Calculated maximum shift of a host atom, gap between filled and empty levels and outward shift of the neighbours of point defects in crystals that contain sulfur

The table lists the maximum shift of a host atom, gap between filled and empty levels and outward shift of the neighbours of 10 point defects in crystals that contain sulfur, calculated with PBEsol in VASP.

```
crystal         crystal structure                                                                                defect  max. shift of a host atom (Å)  gap between filled and empty levels (eV)  mean outward shift of neighbours (Å)
Mg3Zn3CdHg5S12               P31m                                             S vacancy (site 4 of 6), cell of 23 atoms                            0.6                                     1.154                                -0.349
Mg4TeSe2S                      Cm                                                    S-on-Te antisite, cell of 32 atoms                            0.3                                     2.085                                -0.260
HfSn3S8                      R-3m                                                          Sn vacancy, cell of 23 atoms                            0.8                                     0.844                                -0.194
Zn6CdHgS8                    P3m1                                             S vacancy (site 4 of 8), cell of 47 atoms                            0.7                                     0.876                                -0.142
ZnS                        P6_3mc  Zn vacancy (site 1 of 2), −1.5% biaxial strain in the (0001) plane, cell of 31 atoms                            0.1                                     0.000                                -0.097
Pb6Te2Se3S                     Pm                                     Se-on-Pb antisite (site 6 of 6), cell of 24 atoms                            0.4                                     0.000                                -0.088
Cd4TeSeS2                    Amm2                                                   Cd-on-Te antisite, cell of 32 atoms                            0.7                                     0.119                                -0.059
MgZn5Te2S4                   P3m1                                            Zn vacancy (site 5 of 5), cell of 35 atoms                            0.3                                     0.000                                 0.021
TeSO6                         R-3                                                          Te vacancy, cell of 31 atoms                            0.2                                     0.000                                 0.130
Sb2Te2S                         –                                     Sb vacancy (3-fold site), sheet, cell of 34 atoms                            0.6                                     0.000                                 0.580
```

The 3 crystals that contain magnesium have a mean gap between filled and empty levels of 1.080 eV. The others have a mean of 0.263 eV. In most cases, a crystal whose gap between filled and empty levels is larger has a smaller outward shift of the neighbours. Compare the Cd-on-Te antisite in Cd4TeSeS2 with the Zn vacancy in ZnS: the gap between filled and empty levels is 0.119 eV and 0.000 eV, so the Cd-on-Te antisite in Cd4TeSeS2 has the larger gap between filled and empty levels. The outward shift of the neighbours of the Cd-on-Te antisite in Cd4TeSeS2 (-0.059 Å) is nevertheless larger than that of the Zn vacancy in ZnS (-0.097 Å).